### Crystals of two elements compared by transverse speed of sound, entropy at 298 K and bulk modulus

The table below lists the transverse speed of sound, entropy at 298 K and bulk modulus of 11 crystals of two elements. I calculated all values with r2SCAN in VASP.

```
crystal  structure  transverse speed of sound (km/s)  entropy at 298 K (J/(K·mol of atoms))  bulk modulus (GPa)
AlN       P4_2/mnm                              5.86                                   9.99              200.27
GaN       wurtzite                              4.34                                  16.02              196.86
Si7C          Amm2                              5.53                                  17.28              106.31
Al2Ru         Fddd                              4.30                                  21.38              186.09
SiGe         P-3m1                              4.01                                  24.82               84.31
MgSe           R3m                              2.33                                  31.73               50.37
BaSi2       P4_332                              3.04                                  32.02               57.49
TaW          Fd-3m                              2.08                                  35.15              259.51
TaPd        P4/mmm                              2.30                                  37.55              223.11
GaSb      wurtzite                              2.46                                  37.87               53.95
HgTe        P3_221                              1.09                                  56.26               13.91
```

- The highest entropy at 298 K in the table belongs to HgTe, at 56.26 J/(K·mol of atoms), and the lowest to AlN, at 9.99 J/(K·mol of atoms).
- I see a general tendency for the entropy at 298 K to be lower when the transverse speed of sound is higher. It is a tendency, not a law.
- The tendency does not hold for GaSb compared with TaW. Although the transverse speed of sound of GaSb is higher (2.46 km/s against 2.08 km/s), its entropy at 298 K, 37.87 J/(K·mol of atoms), is higher than the 35.15 J/(K·mol of atoms) of TaW.